For this exercise we calculated the densities of states near the Fermi level of 15 crystals that contain titanium with r2SCAN, using VASP, and collected the results in the table. The crystal structures had been relaxed with PBE before these calculations. Unlike the other values, the mean atomic mass needs no calculation beyond the formula.

```
crystal,mean atomic mass (u),DOS within 0.2 eV of the Fermi level (states/eV per atom)
TiC (rock salt),29.94,0.13
Sr2TiNbO6 (P4/mmm),41.20,0.20
Ti3P2S3 (P-62m),37.72,0.20
ZrTiN2 (P-6m2),41.78,0.28
TiRuBi2O6 (Pmm2),66.29,0.28
TiMn2Mo (Heusler),63.42,0.29
HfTiCrN3 (P3m1),53.40,0.34
Zr2Ti3N5 (R-3m),39.61,0.40
HfTi4N5 (I4/m),44.00,0.42
TiNbN2 (P4/mmm),42.20,0.44
TiMoN2 (P-6m2),42.96,0.48
Ti2W2C3N (Fmm2),64.18,0.51
Ti2Ge (R-3m),56.12,0.56
Ti2Nb2Co5Ni (P4/mmm),63.49,0.85
TiNb (R-3m),70.39,1.48
```

Crystals with a higher mean atomic mass mostly have a higher density of states near the Fermi level as well, although this is a tendency rather than a strict rule. A counterexample is found in TiRuBi2O6 and TiMoN2: 66.29 u against 42.96 u in mean atomic mass, so TiRuBi2O6 has the higher mean atomic mass, but 0.28 states/eV per atom against 0.48 states/eV per atom in density of states near the Fermi level, so its density of states near the Fermi level is lower. Compare also TiMn2Mo with TiNbN2. With 63.42 u against 42.20 u, TiMn2Mo has the higher mean atomic mass, while its density of states near the Fermi level is lower: 0.29 states/eV per atom for TiMn2Mo and 0.44 states/eV per atom for TiNbN2. With a mean atomic mass of 63.42 u and 63.49 u, TiMn2Mo and Ti2Nb2Co5Ni are almost alike in this respect. Their density of states near the Fermi level is not: 0.29 states/eV per atom against 0.85 states/eV per atom. The density of states near the Fermi level is highest for TiNb, at 1.48 states/eV per atom, and lowest for TiC, at 0.13 states/eV per atom. Averaged over the 4 crystals that contain niobium, the density of states near the Fermi level is 0.74 states/eV per atom. For the remaining crystals the average is 0.35 states/eV per atom.